**Transverse speed of sound, mean nearest-neighbour distance and Young's modulus in a set of crystals of space group P2/m**

Each row is one of 10 crystals of space group P2/m. The transverse speed of sound, mean nearest-neighbour distance and Young's modulus come from calculations with PET-OMat-S. The program was UPET.

```
crystal	transverse speed of sound (km/s)	mean nearest-neighbour distance (Å)	Young's modulus (GPa)
LiV2AgO4	2.297	1.982	69.2
CoNiAu2Sn4	1.904	2.642	98.4
FeCo2Ni	3.100	2.493	215.3
Fe5Ni3Pt2	2.733	2.520	217.8
CoRh	3.027	2.554	222.3
ScInN2	3.987	2.281	254.3
HfNb2N3	3.109	2.212	258.2
Sc7GaN8	5.391	2.230	322.6
Zr6HfRuN8	3.935	2.242	326.2
ZrHfTi2N4	4.188	2.189	358.1
```

- Here transverse speed of sound and Young's modulus mostly rise together. A higher transverse speed of sound usually comes with a higher Young's modulus.
- Compare LiV2AgO4 and CoNiAu2Sn4. LiV2AgO4 has the higher transverse speed of sound, 2.297 km/s against 1.904 km/s. But its Young's modulus, 69.2 GPa, is lower than the 98.4 GPa of CoNiAu2Sn4.
- Split the table in two. The 5 crystals that contain nitrogen have a mean Young's modulus of 303.9 GPa. The others have a mean of 164.6 GPa.